For 12 crystals of four elements, band gaps were calculated with HSE03 using VASP 6.6.1. The results are listed below. The calculations used structures previously relaxed with r2SCAN. Mean atomic mass is taken from the formula and is not an output of the calculations.

| crystal | structure | mean atomic mass (u) | band gap (eV) |
|---|---|---|---|
| LiVPO5 | C2/m | 21.11 | 2.63 |
| Li2TiWO6 | P4/mmm | 34.16 | 1.14 |
| HfTiSi2O8 | Immm | 34.21 | 2.70 |
| La2ScAlO6 | P4/mmm | 44.58 | 4.08 |
| La2AlRuO6 | P4/mmm | 50.19 | 0.00 |
| InCuSn2O6 | Amm2 | 51.18 | 0.00 |
| AlGaIn3P5 | R3m | 59.60 | 1.46 |
| NaLaHf2O6 | I-42m | 61.49 | 5.39 |
| Zn5TeSeS3 | Imm2 | 62.97 | 1.91 |
| Ba2Cu3AgO4 | C2/m | 63.72 | 2.71 |
| Ba2NbBiO6 | Amm2 | 67.25 | 1.03 |
| MgScSe2I | I-4m2 | 70.82 | 2.44 |

The 3 crystals that contain lanthanum have a mean band gap of 3.16 eV. The others average 1.78 eV. In this table, mean atomic mass and band gap show no clear relation.